### Minimum direct gap and lattice parameter a in a set of crystals with the zinc-blende structure

The table gives calculated minimum direct gap and lattice parameter a for 15 crystals with the zinc-blende structure. The calculations were done in ABINIT at the PBE level.

```
crystal  minimum direct gap (eV)  a (Å)
ScN                         2.44  4.888
ZrC                         0.53  5.091
PbSe                        1.18  6.901
BAs                         3.27  4.809
BeS                         5.61  4.875
HfC                         0.31  5.043
KCl                         4.76  7.070
MgO                         3.48  4.613
CuBr                        0.40  5.725
SiC                         4.54  4.380
CdSe                        0.48  6.199
BSb                         2.52  5.275
AlAs                        1.75  5.729
RbF                         4.96  6.286
AlN                         3.97  4.407
```

Looking at the lattice parameter a, the two ends are KCl (7.070 Å) and SiC (4.380 Å). Comparing the minimum direct gap with the lattice parameter a does not show a clear pattern for these crystals.